This entry holds the formation energy and minimum direct gap of 13 crystals that contain carbon, as calculated with PBE in GPAW.

\begin{tabular}{lrrr}
\hline
crystal & structure & formation energy (eV/atom) & minimum direct gap (eV) \\
\hline
Si3Pb2C5 & P3m1 & 0.680 & 0.27 \\
TaInC2 & P6\_3mc & 0.458 & 1.10 \\
NbGaC2 & R3m & 0.304 & 1.47 \\
Si4PbC5 & P3m1 & 0.258 & 1.02 \\
Si3C5 & P-43m & 0.174 & 1.40 \\
Cs2CdFeC6N6 & Fm-3m & -0.156 & 4.08 \\
TiSi2C3 & P3m1 & -0.170 & 1.18 \\
SnC3O8 & P3m1 & -0.732 & 1.30 \\
ZnHgC2O6 & R-3 & -1.201 & 2.50 \\
SiCO4 & P-3m1 & -1.310 & 1.62 \\
TiC2O6 & C222 & -1.501 & 2.77 \\
KCO2 & Pbam & -1.597 & 2.78 \\
TiSi2CO8 & P3 & -2.304 & 3.84 \\
\hline
\end{tabular}

Crystals with a larger minimum direct gap tend to have a lower formation energy, though not in every case. Compare Cs2CdFeC6N6 and SiCO4: minimum direct gap 4.08 eV and 1.62 eV, formation energy -0.156 eV/atom and -1.310 eV/atom. Here the crystal with the larger minimum direct gap has the higher formation energy, against the trend. A further exception is NbGaC2 compared with TiSi2C3. Although NbGaC2 has a larger minimum direct gap (1.47 eV versus 1.18 eV), its formation energy of 0.304 eV/atom is higher than the -0.170 eV/atom found for TiSi2C3.